Computed maximum shift of a host atom, defect formation energy and gap between filled and empty levels for point defects in crystals that contain barium

Calculations with LDA in VASP 6.6.1 were carried out for 6 point defects in crystals that contain barium. The resulting maximum shift of a host atom, defect formation energy and gap between filled and empty levels are summarized in the table.

```
crystal       crystal structure                                     defect  max. shift of a host atom (Å)  defect formation energy (eV)  gap between filled and empty levels (eV)
Ba2TaAlO6                P4/mmm           O interstitial, cell of 31 atoms                          0.686                         1.030                                       0.3
Ba2Sr2RuMoO8               Amm2  O vacancy (site 5 of 5), cell of 27 atoms                          0.400                         5.343                                       0.1
Ba2CaWO6                   I4/m  O vacancy (4-fold site), cell of 29 atoms                          0.269                         6.569                                       0.0
Ba2TiSnO6                 Fm-3m                O vacancy, cell of 29 atoms                          0.244                         4.404                                       1.8
Ba2SrTi3O9                 P4mm  O vacancy (site 6 of 6), cell of 29 atoms                          0.216                         5.494                                       0.0
Ba2ZrTiO6                 Fm-3m               Ti vacancy, cell of 39 atoms                          0.108                        16.528                                       0.0
```

An inverse relation between defect formation energy and gap between filled and empty levels is seen: the crystals with a higher defect formation energy mostly show a smaller gap between filled and empty levels. The tendency does not hold for the O vacancy in Ba2TiSnO6 and the O interstitial in Ba2TaAlO6. With a defect formation energy of 4.404 eV, the O vacancy in Ba2TiSnO6 exceeds the O interstitial in Ba2TaAlO6 (1.030 eV), but its gap between filled and empty levels, 1.8 eV, is larger than that of the O interstitial in Ba2TaAlO6, 0.3 eV.

The energies reported are those of neutral defects, for which atoms are exchanged with the pure elements.